Calculated band gaps of crystals of space group P-43m

The table below lists the band gaps of 9 crystals of space group P-43m, calculated with HSE06@PBE in GPAW. Structural relaxation was carried out separately, using PBEsol, before the properties were calculated. The mean atomic mass column is taken from the formula rather than from the calculations.

```
crystal   band gap (eV)  mean atomic mass (u)
Cd4Te3Se           1.33                 113.9
BeCd3Te4           2.03                 107.1
Cd4TeSe3           1.28                 101.8
NbAg3Se4           2.50                  91.6
Zn4SeS3            3.03                  54.6
Al3BAs4            1.25                  48.9
SiGe3C4            2.52                  36.8
GaB3P4             1.11                  28.3
Al3BP4             1.82                  27.0
```

At 3.03 eV, the band gap of Zn4SeS3 is the largest in the set. At the other end, GaB3P4 has a band gap of 1.11 eV. In this table, the band gap and the mean atomic mass show no clear relationship. The 3 crystals that contain boron have a mean band gap of 1.39 eV, compared with 2.11 eV for the rest. NbAg3Se4 and SiGe3C4 have almost the same band gap (2.50 eV and 2.52 eV) but clearly different values of mean atomic mass (91.6 u and 36.8 u).